### A table of crystals that contain niobium with their density and Young's modulus

The table lists 8 crystals that contain niobium with their density and Young's modulus. All values were calculated with SevenNet-l3i5 in SevenNet 0.13.0.

| crystal | structure | density (g/cm³) | Young's modulus (GPa) |
|---|---|---|---|
| Hf3Nb3Al2C4 | P3m1 | 8.75 | 216.2 |
| TiNb3Ru4 | Cmmm | 9.66 | 88.6 |
| La2TaNbO8 | C2 | 6.64 | 121.8 |
| NbVW2 | P2/m | 13.33 | 139.1 |
| K3Ta2NbO9 | P-3m1 | 6.01 | 274.1 |
| NaNb4O5F | P4/mmm | 5.54 | 150.7 |
| Nb4As3P | C2 | 7.46 | 208.9 |
| Sc2NbCoO6 | C2/m | 4.48 | 98.5 |

Knowing the Young's modulus of a crystal here does not help to guess its density. 4 crystals in the table contain oxygen. Their mean density is 5.67 g/cm³. The rest average 9.80 g/cm³.